**Calculated elastic constant C33, mean nearest-neighbour distance, maximum zone-centre phonon frequency without LO shift and minimum optical phonon frequency of crystals of space group R3m**

The following table brings together 16 crystals of space group R3m, with elastic constant C33, mean nearest-neighbour distance, maximum zone-centre phonon frequency without LO shift and minimum optical phonon frequency for each, as calculated with PET-OMat-S in the program UPET.

```
crystal,C33 (GPa),mean nearest-neighbour distance (Å),"max. phonon at Γ, no LO shift (cm⁻¹)",min. optical phonon at Γ (cm⁻¹)
Al5B2N7,538.6,1.754,1116.80,102
WMoGe,390.4,2.679,250.15,92
Y3Sc2Al2N7,388.0,2.263,634.80,74
Ga4InN5,337.1,1.978,687.94,70
Cr3PO7,251.5,1.753,1047.40,-192
CoNiPdIrSi8,200.5,2.372,377.38,52
GaB3SbAs3,192.8,2.204,632.33,112
Al4GaP5,162.9,2.384,466.43,65
AlGa2BAs4,156.5,2.331,613.47,52
Al2Ga3As4P,134.6,2.453,421.95,47
Ga4SbAs2P,116.5,2.478,336.31,41
Mn2NiAuPb2,99.3,2.617,205.44,47
Ga2In2AsN3,94.2,2.112,613.21,31
MgZnIN,85.4,2.413,322.50,39
ZnSiSb2,74.8,2.618,338.14,35
GaInBiSb,66.6,2.805,172.63,24
```

In most cases, the crystals with the higher minimum optical phonon frequency are also the ones with the higher elastic constant C33. The trend does not always hold. Mn2NiAuPb2 has a higher minimum optical phonon frequency than Cr3PO7 (47 cm⁻¹ against -192 cm⁻¹), yet its elastic constant C33 is lower: 99.3 GPa compared with 251.5 GPa.

GaInBiSb has the lowest elastic constant C33 in the table (66.6 GPa), and Al5B2N7 the highest (538.6 GPa). A mean elastic constant C33 of 112.7 GPa for the 4 crystals that contain antimony stands against 236.6 GPa for all the others.

Any negative value among the phonon frequencies in the table should be read as an imaginary frequency. Such a frequency signals that the structure cannot remain stable in the form shown.